What follows is a table of 11 films with (11-20) faces. For each, the ionisation energy, minimum direct gap and electron affinity come from calculations with PBE, carried out in CP2K 2026.2.

| crystal | crystal structure | film | ionisation energy (eV) | minimum direct gap (eV) | electron affinity (eV) |
|---|---|---|---|---|---|
| HfZnSb2(11-20) | R3m | 4.5 Å | 5.1 | 0.72 | 4.447 |
| Si2Sn(11-20) | P-3m1 | 4.1 Å, H-capped | 5.0 | 2.05 | 2.957 |
| CdSiN2(11-20) | R3m | 6.3 Å | 5.2 | 0.75 | 4.567 |
| InBP2(11-20) | R3m | 7.4 Å | 5.1 | 0.81 | 4.422 |
| Ga2AsP(11-20) | R3m | 4.0 Å | 5.5 | 1.92 | 3.705 |
| LuYO3(11-20) | P3m1 | 7.2 Å | 4.4 | 2.83 | 1.709 |
| CdHgSeS(11-20) | R3m | 4.3 Å | 5.7 | 1.72 | 3.930 |
| AlGaO3(11-20) | R3c | 7.4 Å | 7.1 | 2.12 | 4.934 |
| LaY4N5(11-20) | R-3m | 7.0 Å | 2.7 | 0.96 | 1.743 |
| ScAlN2(11-20) | R-3m | 7.6 Å | 3.8 | 0.52 | 3.236 |
| Al3In2SbAs4(11-20) | R3m | 4.3 Å | 5.4 | 1.80 | 3.692 |

The largest electron affinity belongs to AlGaO3(11-20) (4.934 eV), while LuYO3(11-20) has the smallest (1.709 eV). Crystals with a larger electron affinity tend to have a higher ionisation energy as well. The tendency does not hold everywhere. Compared with Ga2AsP(11-20), HfZnSb2(11-20) has a larger electron affinity (4.447 eV against 3.705 eV) but a lower ionisation energy (5.1 eV against 5.5 eV). A further exception appears with CdSiN2(11-20) and CdHgSeS(11-20). The electron affinity of CdSiN2(11-20) is larger, at 4.567 eV compared with 3.930 eV for CdHgSeS(11-20), but its ionisation energy, 5.2 eV, is lower than that of CdHgSeS(11-20), which is 5.7 eV.